**Crystals of space group Pm: minimum direct gaps**

This page collects calculated minimum direct gaps for 8 crystals of space group Pm. The calculations used WC as implemented in SIESTA. Structures come from an earlier relaxation with r2SCAN. Only the mean atomic mass is not a calculated value. It is derived from the formula.

```
crystal     minimum direct gap (eV)  mean atomic mass (u)
HfWO5                         1.671                 63.19
LaLuY2O6                      3.911                 58.77
SiGe2Sn3N8                    1.062                 45.82
Ba2SrTi3O9                    2.375                 43.32
Si4GePbN8                     1.805                 36.02
HfSi4GeN8                     2.877                 33.97
Si7Ge                         0.348                 33.65
Si4GeSnN8                     2.994                 29.70
```

The mean atomic mass varies without a clear pattern when the crystals are ordered by minimum direct gap. The largest minimum direct gap in the table belongs to LaLuY2O6 (3.911 eV), the smallest to Si7Ge (0.348 eV).